# Computed density of states near the Fermi level and Grüneisen parameter of crystals with the Heusler structure that contain palladium

What you see in the table are the density of states near the Fermi level and Grüneisen parameter of 7 crystals with the Heusler structure that contain palladium, calculated with PBEsol using Quantum ESPRESSO.

\begin{tabular}{lrr}
\hline
crystal & DOS within 0.2 eV of the Fermi level (states/eV per atom) & Grüneisen parameter at 300 K \\
\hline
LiGa2Pd & 0.2 & 2.04 \\
LiPd2Sn & 0.4 & 2.06 \\
LiPd2Si & 0.4 & 2.16 \\
ScAlPd2 & 0.5 & 2.27 \\
ScGaPd2 & 0.5 & 2.51 \\
YPd2Pb & 0.5 & 3.17 \\
HfInPd2 & 0.6 & 2.45 \\
\hline
\end{tabular}

- If you sort by density of states near the Fermi level, the Grüneisen parameter tends to climb along with it. It is a tendency, not a strict rule.
- HfInPd2 and YPd2Pb go against the trend. HfInPd2 has the higher density of states near the Fermi level of the two (0.6 states/eV per atom versus 0.5 states/eV per atom), but its Grüneisen parameter of 2.45 is smaller than the 3.17 we get for YPd2Pb.
- The Grüneisen parameter is largest for YPd2Pb (3.17) and smallest for LiGa2Pd (2.04).
- The 3 crystals that contain lithium have a mean Grüneisen parameter of 2.09. For the rest, the mean is 2.60.